The table below lists the density and mean nearest-neighbour distance of 9 crystals of four elements, all calculated with rVV10 in the unnamed code.

```
crystal,structure,density (g/cm³),mean nearest-neighbour distance (Å)
WMoSn2S8,Pmm2,4.9,2.48
TiSnPb2S6,Pm,4.9,2.49
NbMoSe2S2,Pm,5.5,2.50
MoSnSe3S,P3m1,5.8,2.65
Nb3WTe4Se4,P3m1,7.1,2.71
NbMo3Te6Se2,Imm2,7.0,2.71
Cd3SnTeSe3,P4mm,6.4,2.87
TlSbTeSe,Pmm2,7.1,3.09
SnBiSbTe4,C2/m,6.5,3.14
```

On average, the density is 5.3 g/cm³ for the 4 crystals that contain sulfur and 6.8 g/cm³ for the others. Crystals with a higher density tend to have a larger mean nearest-neighbour distance as well, though not in every case. The trend does not hold for Nb3WTe4Se4 and SnBiSbTe4. With 7.1 g/cm³ against 6.5 g/cm³, Nb3WTe4Se4 is the one whose density is higher, but its mean nearest-neighbour distance is smaller (2.71 Å against 3.14 Å). Calculations like these cannot tell us whether all of these crystals can actually be made, and some of them exist only on paper.